The following table gives the mean nearest-neighbour distance and band gap of 9 sheets that contain germanium, as calculated with PBE in VASP.

<table>
<tr><th>crystal</th><th>mean nearest-neighbour distance (Å)</th><th>band gap (eV)</th></tr>
<tr><td>Sc2GeTe3Se</td><td>2.82</td><td>0.000</td></tr>
<tr><td>GeSnTe3Se</td><td>2.77</td><td>0.000</td></tr>
<tr><td>GeBiAsSe4</td><td>2.74</td><td>0.000</td></tr>
<tr><td>GeSn3TeSe2S</td><td>2.67</td><td>1.032</td></tr>
<tr><td>Ge6Te5S</td><td>2.64</td><td>0.968</td></tr>
<tr><td>GeSnSe3S</td><td>2.57</td><td>0.270</td></tr>
<tr><td>Ge3SnSe4S4</td><td>2.52</td><td>0.306</td></tr>
<tr><td>Mg2GeSe6S</td><td>2.46</td><td>1.483</td></tr>
<tr><td>GeP</td><td>2.36</td><td>1.613</td></tr>
</table>

The band gap and the mean nearest-neighbour distance tended to move in opposite directions: where the band gap was larger, the mean nearest-neighbour distance was usually smaller. This did not hold for GeSn3TeSe2S and GeSnSe3S. The band gap of GeSn3TeSe2S, 1.032 eV, exceeded that of GeSnSe3S, 0.270 eV, but the mean nearest-neighbour distance of GeSn3TeSe2S was larger, at 2.67 Å against 2.57 Å. The mean nearest-neighbour distance was largest for Sc2GeTe3Se, at 2.82 Å, and smallest for GeP, at 2.36 Å.